Below are 9 crystals that contain gold with their volume per atom and formation energy. We computed them with r2SCAN, using GPAW.

| crystal | structure | volume per atom (Å³) | formation energy (eV/atom) |
|---|---|---|---|
| AuPt | WC type | 16.6 | 0.0480 |
| InAu3 | Pmmn | 18.6 | −0.1550 |
| BaLaAuSi3 | Amm2 | 24.6 | −0.6702 |
| LiAu5 | F-43m | 19.3 | −0.1257 |
| Sr2Au2AsP | P-6m2 | 24.1 | −1.0496 |
| Ag2AuSn | P3m1 | 19.6 | 0.1103 |
| AuSb4 | I4_1/a | 29.0 | 0.1850 |
| Au3Pb | Pmmn | 21.3 | −0.0382 |
| AlAuSe2 | R3m | 25.9 | −0.4271 |

AuSb4 has the highest formation energy, at 0.1850 eV/atom. Sr2Au2AsP has the lowest formation energy, at −1.0496 eV/atom. There is no clear trend between formation energy and volume per atom among these crystals.